Results for crystals of space group Cmmm: formation energies

Listed below are 8 crystals of space group Cmmm together with their formation energies. These quantities were computed with PBEsol, and the calculations were run in Quantum ESPRESSO 7.5. Unlike the other quantities, the mean atomic mass is determined by the formula alone and was not calculated.

```
crystal    formation energy (eV/atom)  mean atomic mass (u)
VMnO4                         −2.1283                  28.3
K3TaSb2O9                     −1.9661                  45.7
Zr2HfN3                       −1.9646                  67.2
Li6ICl5                       −1.7593                  28.8
Ti4CN                         −1.1079                  36.2
TiTa3C4                       −0.7841                  79.8
Ba3SrSi8                      −0.3968                  60.4
AuPt3                          0.0411                 195.6
```

Among the crystals in the table, AuPt3 has the highest formation energy, at 0.0411 eV/atom, and VMnO4 has the lowest formation energy, at −2.1283 eV/atom. As a rule, though with some deviations, the crystals whose mean atomic mass is higher are also those whose formation energy is higher. K3TaSb2O9 and Li6ICl5 do not follow the tendency. The mean atomic mass is 45.7 u for K3TaSb2O9 and 28.8 u for Li6ICl5, so higher for K3TaSb2O9, while the formation energy of K3TaSb2O9 (−1.9661 eV/atom) is lower than that of Li6ICl5 (−1.7593 eV/atom). In the comparison of Zr2HfN3 with Ti4CN, the expected relation is again not observed: Zr2HfN3 shows the higher mean atomic mass (67.2 u versus 36.2 u), and yet its formation energy of −1.9646 eV/atom is lower than the value of −1.1079 eV/atom for Ti4CN.